## Crystals of space group P-43m, with maximum atomic spin moment, density and band gap

Each of the 7 crystals of space group P-43m in this table has its maximum atomic spin moment, density and band gap given, calculated with PBE in VASP.

| crystal | max. spin moment of an atom (μB) | density (g/cm³) | band gap (eV) |
|---|---|---|---|
| Co4N | 1.0 | 7.931 | 0.00 |
| Fe4As | 2.2 | 6.499 | 0.00 |
| V3MnFe4Co4Si4 | 2.9 | 7.214 | 0.00 |
| V4W4Si3Sn | 1.1 | 8.777 | 0.00 |
| MgCu3O4 | 0.5 | 4.879 | 0.00 |
| V4Ni4Si3Pb | 1.3 | 6.840 | 0.00 |
| Fe4N | 2.1 | 7.011 | 0.00 |

The density ranges from 4.879 g/cm³ for MgCu3O4 up to 8.777 g/cm³ for V4W4Si3Sn. Between the maximum atomic spin moment and the density there is no clear pattern here.